# Calculated defect formation energy and density of states near the Fermi level for point defects in crystals that contain niobium

Calculated with PBE in Quantum ESPRESSO, the defect formation energy and density of states near the Fermi level of 18 point defects in crystals that contain niobium are collected in the table below.

| crystal | crystal structure | defect | defect formation energy (eV) | DOS within 0.4 eV of the Fermi level (states/eV per atom) |
|---|---|---|---|---|
| NbRu3 | Cu3Au type | O interstitial, cell of 33 atoms | -1.2 | 0.990 |
| NbCr2 | cubic Laves | Nb-on-Cr antisite, cell of 24 atoms | 0.8 | 0.982 |
| ZrNbN2 | P-6m2 | N vacancy, cell of 35 atoms | 2.8 | 0.406 |
| TiTa2Nb2C5 | Cm | C vacancy (site 4 of 5), cell of 29 atoms | 0.2 | 0.327 |
| LiNbSO | Pmm2 | Li vacancy, cell of 31 atoms | 1.2 | 0.360 |
| TaNbN2 | Pm | Nb vacancy (site 2 of 3), cell of 23 atoms | 3.8 | 0.296 |
| TaNbC | P3m1 | Ta-on-Nb antisite, cell of 27 atoms | -0.1 | 0.369 |
| Ta5NbN6 | Cm | Ta vacancy (site 2 of 4), cell of 23 atoms | 4.1 | 0.249 |
| HfNbN2 | P-6m2 | N vacancy, cell of 35 atoms | 2.8 | 0.377 |
| Zr2TaNbN4 | P-6m2 | C interstitial, cell of 33 atoms | 4.7 | 0.346 |
| NbVC2 | R-3m | C vacancy, cell of 27 atoms | -0.3 | 0.477 |
| Nb4C3N | Fmm2 | N-on-C antisite (site 1 of 2), cell of 24 atoms | -2.1 | 0.613 |
| NbSi3C4 | P3m1 | Nb interstitial, cell of 33 atoms | 4.5 | 0.215 |
| TiNb2CN2 | P-3m1 | N-on-C antisite, cell of 24 atoms | -0.9 | 0.428 |
| TaNb2C3 | Immm | C vacancy (site 1 of 2), cell of 29 atoms | 0.3 | 0.370 |
| NbSi2 | P6_222 | N interstitial, cell of 28 atoms | 1.7 | 0.303 |
| Nb4CN3 | Cm | Nb vacancy (next to 1 C and 5 N), cell of 23 atoms | 3.4 | 0.362 |
| Nb2AlC | P6_3/mmc | H interstitial, cell of 33 atoms | 0.2 | 0.360 |

The highest defect formation energy in the table belongs to the C interstitial in Zr2TaNbN4, at 4.7 eV, and the lowest to the N-on-C antisite in Nb4C3N, at -2.1 eV. Where the density of states near the Fermi level is higher, the defect formation energy is usually lower. Compare the N vacancy in ZrNbN2 with the C vacancy in TiTa2Nb2C5: the density of states near the Fermi level is 0.406 states/eV per atom against 0.327 states/eV per atom, while the defect formation energy is 2.8 eV against 0.2 eV, so the N vacancy in ZrNbN2 has the higher defect formation energy despite the higher density of states near the Fermi level. Defect energies are for neutral defects and for atoms exchanged with the pure elements.